# Crystals of space group P-3m1 that contain phosphorus: density, lattice parameter c and band gap

This table holds calculated values for 6 crystals of space group P-3m1 that contain phosphorus. It gives their density, lattice parameter c and band gap. PBE+D3(BJ) in CP2K 2026.2 was used.

| crystal | density (g/cm³) | c (Å) | band gap (eV) |
|---|---|---|---|
| SnP | 4.9 | 6.860 | 0.000 |
| Ca2PF | 2.4 | 6.614 | 0.437 |
| BaCd2P2 | 5.5 | 7.527 | 0.719 |
| SrZn2P2 | 4.6 | 7.022 | 0.800 |
| CaCd2P2 | 4.9 | 6.946 | 0.921 |
| BaMg2P2 | 3.3 | 7.529 | 1.377 |

The band gap ranges from 0.000 eV for SnP to 1.377 eV for BaMg2P2. The lattice parameter c and the band gap tend to rise together. A larger lattice parameter c mostly goes with a larger band gap. Compare BaCd2P2 and CaCd2P2. BaCd2P2 has a larger lattice parameter c, 7.527 Å against 6.946 Å. Yet its band gap is smaller, 0.719 eV against 0.921 eV. Compare BaCd2P2 (lattice parameter c 7.527 Å) with BaMg2P2 (lattice parameter c 7.529 Å). The lattice parameter c is nearly the same. The band gap is not: 0.719 eV against 1.377 eV. The band gaps here use PBE+D3(BJ). They are usually smaller than measured values.